## Crystals of space group C2/m that contain carbon: density of states near the Fermi level and volume per atom

This table brings together 16 crystals of space group C2/m that contain carbon and their density of states near the Fermi level and volume per atom. The numbers come from PBEsol calculations run in VASP. We did not calculate the mean atomic mass. It is simply worked out from the chemical formula.

| crystal | DOS within 0.2 eV of the Fermi level (states/eV per atom) | mean atomic mass (u) | volume per atom (Å³) |
|---|---|---|---|
| CeCO | 1.496 | 56 | 14.35 |
| TiMo3C4 | 0.438 | 48 | 10.07 |
| TaV2WC4 | 0.437 | 64 | 9.73 |
| TiTa2VC4 | 0.411 | 64 | 10.19 |
| Si7C | 0.399 | 26 | 18.53 |
| Hf2Nb3C2N3 | 0.369 | 70 | 11.13 |
| Ti4CN3 | 0.362 | 31 | 9.45 |
| Ta3NbC4 | 0.334 | 85 | 10.98 |
| Ta3Nb2C5 | 0.328 | 79 | 10.98 |
| Ta4MoC5 | 0.326 | 88 | 10.83 |
| ZrHfMo2C4 | 0.323 | 64 | 11.16 |
| Ta4NbC5 | 0.321 | 88 | 10.98 |
| Hf2TaNb2C5 | 0.310 | 78 | 11.42 |
| ZrHfW2C4 | 0.285 | 86 | 11.18 |
| Ta2Mo2CN3 | 0.221 | 76 | 10.22 |
| HfTiC2 | 0.149 | 63 | 11.12 |

The density of states near the Fermi level does not follow the volume per atom in any obvious way across this set of crystals.